**Point defects in crystals that contain iridium and their calculated distance to the site's neighbours, density of states near the Fermi level and change in volume per atom**

Listed in this table are 7 point defects in crystals that contain iridium, together with their distance to the site's neighbours, density of states near the Fermi level and change in volume per atom. All values were calculated with r2SCAN using the unnamed plane-wave code.

```
crystal	crystal structure	defect	mean distance to neighbours (Å)	DOS within 0.4 eV of the Fermi level (states/eV per atom)	change in volume (%)
AlInIr6	P4/mmm	Au-doped, cell of 32 atoms	2.829	0.909	0.65
Ir	fcc	1.85% Ag	2.760	0.892	0.28
IrRu	Cm	Au-doped, cell of 30 atoms	2.756	0.937	0.92
NbIr3	Cu3Au type	4.17% Co	2.725	0.411	-0.70
Ir3Si	I4/mcm	25% Ge	2.548	0.546	1.03
Cr3Ir	Pm-3n	25% Co	2.480	1.246	-2.40
IrO2	P4_2/mnm	Sr-doped, cell of 24 atoms	2.275	0.546	5.69
```

The largest distance to the site's neighbours in the table belongs to Au-doped AlInIr6 (2.829 Å). The smallest is that of Sr-doped IrO2 (2.275 Å). Within this set of crystals, the change in volume per atom shows no evident dependence on the distance to the site's neighbours.